A look at mean nearest-neighbour distance and band gap in crystals of space group Cc

For 13 crystals of space group Cc, we calculated the mean nearest-neighbour distance and band gap. The calculations used r2SCAN and were carried out in VASP 6.6.1. The mean atomic mass is not a computed result. It follows directly from each formula.

```
crystal       mean nearest-neighbour distance (Å)  band gap (eV)  mean atomic mass (u)
InAuSn3                                     2.874           0.00                 133.6
Cu2SnTe3                                    2.607           0.00                 104.8
Cu2HgSiTe3Se                                2.497           0.00                 102.2
AlGa2Sb3                                    2.659           0.90                  88.6
ZnSnSbP                                     2.486           0.53                  84.2
ZrHfSi3                                     2.574           0.00                  70.8
Ga3P2N                                      2.103           1.47                  47.5
TiMoN2                                      2.133           0.00                  43.0
GeO2                                        1.740           4.19                  34.9
ZrSiN2O                                     1.727           3.81                  32.7
YMg2NbO6                                    1.961           3.87                  32.6
Mg2TiGeO6                                   1.817           4.28                  26.5
Na4CuO3                                     2.078           0.94                  25.4
```

Split the table in two. The 5 crystals that contain oxygen average 3.42 eV in band gap, and the remaining ones average 0.36 eV. The mean nearest-neighbour distance and the band gap mostly pull in opposite directions. A larger mean nearest-neighbour distance usually comes with a smaller band gap. AlGa2Sb3 and TiMoN2 break the pattern. The mean nearest-neighbour distance of AlGa2Sb3, 2.659 Å, is larger than the 2.133 Å of TiMoN2. Even so, its band gap is larger: 0.90 eV against 0.00 eV.